Calculated maximum zone-centre phonon frequency without LO shift and mean nearest-neighbour distance for crystals that contain sulfur

The maximum zone-centre phonon frequency without LO shift and mean nearest-neighbour distance given here for 15 crystals that contain sulfur are results of HSE06 calculations carried out with the unnamed plane-wave code.

```json
[
  {"crystal": "LiIn2AgS4", "structure": "I-4", "max. phonon at Γ, no LO shift (cm⁻¹)": 340, "mean nearest-neighbour distance (Å)": 2.4760},
  {"crystal": "Nb4Se3S", "structure": "P-6m2", "max. phonon at Γ, no LO shift (cm⁻¹)": 381, "mean nearest-neighbour distance (Å)": 2.5319},
  {"crystal": "AlGaCu2S4", "structure": "I-4", "max. phonon at Γ, no LO shift (cm⁻¹)": 438, "mean nearest-neighbour distance (Å)": 2.2842},
  {"crystal": "Cu3AsS4", "structure": "P-43m", "max. phonon at Γ, no LO shift (cm⁻¹)": 353, "mean nearest-neighbour distance (Å)": 2.2572},
  {"crystal": "CoNiS2", "structure": "R-3m", "max. phonon at Γ, no LO shift (cm⁻¹)": 462, "mean nearest-neighbour distance (Å)": 2.2033},
  {"crystal": "Bi2SO2", "structure": "Pnnm", "max. phonon at Γ, no LO shift (cm⁻¹)": 565, "mean nearest-neighbour distance (Å)": 2.3504},
  {"crystal": "MgCdS2", "structure": "P4/mmm", "max. phonon at Γ, no LO shift (cm⁻¹)": 275, "mean nearest-neighbour distance (Å)": 2.6715},
  {"crystal": "ZrS", "structure": "rock salt", "max. phonon at Γ, no LO shift (cm⁻¹)": 254, "mean nearest-neighbour distance (Å)": 2.5956},
  {"crystal": "ZnCu2PbS4", "structure": "I-42m", "max. phonon at Γ, no LO shift (cm⁻¹)": 326, "mean nearest-neighbour distance (Å)": 2.3547},
  {"crystal": "NiS", "structure": "NiAs type", "max. phonon at Γ, no LO shift (cm⁻¹)": 281, "mean nearest-neighbour distance (Å)": 2.3535},
  {"crystal": "IrS2", "structure": "rutile", "max. phonon at Γ, no LO shift (cm⁻¹)": 487, "mean nearest-neighbour distance (Å)": 2.3184},
  {"crystal": "Mg4Te3S", "structure": "Cm", "max. phonon at Γ, no LO shift (cm⁻¹)": 309, "mean nearest-neighbour distance (Å)": 2.6292},
  {"crystal": "ZnAg2SiSe2S2", "structure": "C2", "max. phonon at Γ, no LO shift (cm⁻¹)": 500, "mean nearest-neighbour distance (Å)": 2.3117},
  {"crystal": "Ba2MgS3", "structure": "P-3m1", "max. phonon at Γ, no LO shift (cm⁻¹)": 296, "mean nearest-neighbour distance (Å)": 2.9591},
  {"crystal": "Cu2ZnSnS4", "structure": "I-4", "max. phonon at Γ, no LO shift (cm⁻¹)": 354, "mean nearest-neighbour distance (Å)": 2.3453}
]
```

The largest mean nearest-neighbour distance in the table is found for Ba2MgS3 (2.9591 Å), the smallest for CoNiS2 (2.2033 Å). Where the maximum zone-centre phonon frequency without LO shift is higher, the mean nearest-neighbour distance is usually smaller. An exception is Bi2SO2: its maximum zone-centre phonon frequency without LO shift is higher than that of Cu3AsS4 (565 cm⁻¹ against 353 cm⁻¹), yet its mean nearest-neighbour distance is larger (2.3504 Å against 2.2572 Å).